Density of states near the Fermi level and maximum atomic spin moment of niobium-doped crystals

The table lists the density of states near the Fermi level and maximum atomic spin moment of 10 niobium-doped crystals, calculated with PBE in VASP 6.6.1.

\begin{tabular}{lrrrr}
\hline
crystal & crystal structure & defect & DOS within 0.4 eV of the Fermi level (states/eV per atom) & max. spin moment of an atom (μB) \\
\hline
Ba2TiRuO6 & P4/mmm & Nb-doped, cell of 40 atoms & 0.3 & 0.74 \\
FeCu2GeS4 & I-42m & Nb-doped, cell of 32 atoms & 0.4 & 3.08 \\
HfV2MoO8 & Cmmm & Nb-doped, cell of 24 atoms & 0.4 & 1.59 \\
TiVO4 & Cmmm & Nb-doped, cell of 24 atoms & 0.4 & 1.16 \\
Ti2VCN2 & P-3m1 & Nb-doped, cell of 24 atoms & 0.5 & 0.08 \\
Fe2TeO6 & P4\_2/mnm & Nb-doped, cell of 36 atoms & 0.5 & 3.74 \\
TiAl2CoPt2 & Amm2 & Nb-doped, cell of 36 atoms & 0.7 & 0.50 \\
CrC & rock salt & Nb-doped, cell of 32 atoms & 0.8 & 1.53 \\
TiFeSb & half-Heusler & Nb-doped, cell of 24 atoms & 0.9 & 1.23 \\
TaFe2 & P6\_3/mmc & Nb-doped, cell of 36 atoms & 1.3 & 1.36 \\
\hline
\end{tabular}

The maximum atomic spin moment shows no clear dependence on the density of states near the Fermi level in these data. Crystals that contain oxygen (4 in the table) average 0.4 states/eV per atom in density of states near the Fermi level, the remaining ones 0.8 states/eV per atom.